## Computed mean nearest-neighbour distance, density and formation energy of crystals of two elements

For 8 crystals of two elements, the table gives the mean nearest-neighbour distance, density and formation energy that VASP yields at the PBEsol level. Unlike the other columns, the mean atomic mass depends only on the formula.

```
crystal  structure  mean nearest-neighbour distance (Å)  density (g/cm³)  mean atomic mass (u)  formation energy (eV/atom)
Si3P4       P6_3/m                                 2.24              2.3                    30                       0.080
Al5Ni         P2/m                                 2.63              3.7                    32                      −0.152
AlNi       WC type                                 2.46              5.8                    43                      −0.475
Cu3Si        P-6m2                                 2.50              7.6                    55                       0.035
Ga2Se3      P6_122                                 2.39              5.1                    75                      −0.529
ZnCd          C2/m                                 2.72              8.2                    89                       0.072
LuTe2       P4/nmm                                 3.08              8.8                   143                      −1.036
AuSn2       I4/mmm                                 2.98             10.5                   145                      −0.097
```

The table places AuSn2 at the top in density, with 10.5 g/cm³, and Si3P4 at the bottom, with 2.3 g/cm³. Where the mean atomic mass is higher, the density is usually higher too.

An exception is Ga2Se3, whose mean atomic mass of 75 u is higher than that of AlNi (43 u), while its density, 5.1 g/cm³, is lower than that of AlNi, 5.8 g/cm³. Although the atoms of Ga2Se3 are heavier than those of AlNi, Ga2Se3 has the lower density. Density is mean atomic mass over volume per atom, and the volume per atom of Ga2Se3 (24.60 Å³) exceeds that of AlNi (12.19 Å³).